Table of surface energy, mean nearest-neighbour distance and band gap for films with (100) faces that contain oxygen

For 15 films with (100) faces that contain oxygen, the surface energy, mean nearest-neighbour distance and band gap were calculated with PBE. The program used was Quantum ESPRESSO. The table below shows the results.

```
crystal,crystal structure,film,surface energy (J/m²),mean nearest-neighbour distance (Å),band gap (eV)
Mg5ZnO6(100),C2/m,13.6 Å,2.1,2.0754,1.68
ZnSiO3(100),C2/m,11.8 Å,1.6,1.8232,1.37
TaCrO4(100),Cmmm,6.5 Å,1.3,1.8921,0.00
TiSiO4(100),Pmn2_1,8.5 Å,1.2,1.7380,2.19
ZrO2(100),P4_2/nmc,12.7 Å,1.2,2.0640,3.32
Sr2TiSnO6(100),I4/m,5.7 Å,0.8,2.0219,2.89
LaCuSO(100),P4/nmm,6.0 Å,0.7,2.2713,0.89
HfGeO4(100),I-4m2,3.9 Å,0.7,1.8761,3.09
TaNbO5(100),Pmn2_1,7.7 Å,0.6,1.8672,2.50
TiO2(100),P4_2/mnm,9.3 Å,0.6,1.8527,2.44
AlGaO3(100),C2/m,5.2 Å,0.6,1.8535,2.33
TaVO5(100),Pmn2_1,9.4 Å,0.6,1.7614,1.62
VMnO4(100),Cmmm,6.4 Å,0.4,1.8222,0.00
LaVO4(100),I4_1/amd,11.3 Å,0.4,1.8435,2.86
Bi2SeO2(100),I4/mmm,3.9 Å,0.3,2.2893,1.50
```

The band gap does not follow the mean nearest-neighbour distance in any clear way for these crystals. The mean nearest-neighbour distance of ZnSiO3(100) is 1.8232 Å and that of LaVO4(100) is 1.8435 Å, almost the same. Their band gaps, 1.37 eV and 2.86 eV, differ clearly.